Calculations with PBEsol in GPAW 26.7.0 provided the outward shift of the neighbours and density of states near the Fermi level of the 8 point defects in crystals that contain selenium listed here.

```
crystal,crystal structure,defect,mean outward shift of neighbours (Å),DOS within 0.4 eV of the Fermi level (states/eV per atom)
Ge2Se3S,–,"Se vacancy (site 3 of 3), sheet, cell of 35 atoms",0.3,0.22
Na6GeSe,P-6m2,"Na vacancy (11-fold site), cell of 23 atoms",-0.3,0.25
PtTeSe,P3m1,"Pt-on-Se antisite, cell of 27 atoms",0.0,0.31
Zr2As3Se,P4mm,"Zr vacancy (next to 8 As and 1 Se), cell of 23 atoms",0.0,0.33
In2TeSe,R-3m,"In vacancy, cell of 27 atoms",0.0,0.39
YSe,I4/mmm,"Y vacancy, −2% biaxial strain in the (001) plane, cell of 31 atoms",-0.1,0.42
CuSe2,Pa-3,"Se-on-Cu antisite, cell of 24 atoms",0.1,0.46
MnSe2,Pa-3,"Mn vacancy, cell of 23 atoms",0.1,0.66
```

In this table, the density of states near the Fermi level and the outward shift of the neighbours show no clear relation.